The table below gives the shear modulus, bulk modulus and longitudinal speed of sound of 16 crystals of two elements, calculated with PET-OMat-S in UPET.

| crystal | structure | shear modulus (GPa) | bulk modulus (GPa) | longitudinal speed of sound (km/s) |
|---|---|---|---|---|
| TaRe2 | CdI2 type | 120 | 285 | 4.8 |
| Nb3Bi | Pm-3n | 37 | 144 | 4.3 |
| NiB | Cmcm | 105 | 258 | 7.4 |
| Zr10Ge7 | P-31m | 66 | 115 | 5.4 |
| NbAl | Cmmm | 69 | 147 | 6.4 |
| Na2Pt | P6_3/mmc | 11 | 29 | 2.7 |
| PtW | P4/nmm | 85 | 252 | 4.3 |
| Ge3N4 | Fd-3m | 159 | 210 | 8.2 |
| Ni3Pd | Pmmn | 59 | 186 | 5.2 |
| SiGe9 | Imm2 | 44 | 58 | 4.9 |
| In2Pt | I4/mcm | 25 | 90 | 3.3 |
| MgCu2 | P6/mmm | 32 | 80 | 4.6 |
| Co7Rh | C2/m | 88 | 165 | 5.5 |
| WP | I4_1md | 108 | 228 | 5.5 |
| Pt2B | Pnnm | 52 | 226 | 4.2 |
| Y2O3 | P-4m2 | 57 | 109 | 6.3 |

If we sort the table by longitudinal speed of sound, Ge3N4 comes out on top with 8.2 km/s and Na2Pt at the bottom with 2.7 km/s. A higher shear modulus usually goes with a higher longitudinal speed of sound in this table. This is a tendency, and it has exceptions. TaRe2 and Y2O3 run against this: TaRe2 has the higher shear modulus (120 GPa against 57 GPa), yet its longitudinal speed of sound is lower (4.8 km/s against 6.3 km/s).